## Calculated effective hole mass and effective electron mass of crystals of two elements

For 6 crystals of two elements, the effective hole mass and effective electron mass were computed with RPBE. The program used was SIESTA 5.4.2. The table summarises the results. Before these calculations were made, the structures were relaxed with PBEsol. We should point out that the mean atomic mass is simply obtained from the formula and was not calculated.

```
crystal     structure  hole mass (mₑ)  mean atomic mass (u)  electron mass (mₑ)
Li2O     antifluorite             1.4                    10                0.53
GeO2           rutile             1.3                    35                0.24
SiO2           rutile             1.3                    20                0.49
SiC               R3m             0.6                    20                0.52
Li2Se    antifluorite             0.6                    31                0.34
Si9Ge5            R3m             0.2                    44                0.28
```

The table suggests an inverse connection between mean atomic mass and effective electron mass. Crystals with a higher mean atomic mass usually show a smaller effective electron mass. Not every crystal fits this picture. For Si9Ge5 the mean atomic mass is 44 u, which is higher than the 35 u of GeO2, but for GeO2 the effective electron mass is 0.24 mₑ, and that of Si9Ge5, 0.28 mₑ, is larger. The effective electron mass ranges from 0.24 mₑ for GeO2 to 0.53 mₑ for Li2O.